### Elemental crystals: density and volume per atom

For 8 elemental crystals, the table gives the density and volume per atom as calculated with revPBE in the unnamed code.

| crystal | density (g/cm³) | volume per atom (Å³) |
|---|---|---|
| Be (fcc) | 1.86 | 8.1 |
| Sc (fcc) | 2.92 | 25.5 |
| Sb (R-3m) | 6.13 | 33.0 |
| Sb (fcc) | 7.25 | 27.9 |
| Nb (P6_3/mmc) | 8.15 | 18.9 |
| Co (Cmcm) | 8.83 | 11.1 |
| Pb (fcc) | 10.50 | 32.8 |
| Pt (diamond) | 13.18 | 24.6 |

In this table, no clear link between the volume per atom and the density can be seen. The density follows from two numbers, the mean atomic mass in u and the volume per atom in Å³. Their ratio, multiplied by 1.6605, is the density in g/cm³.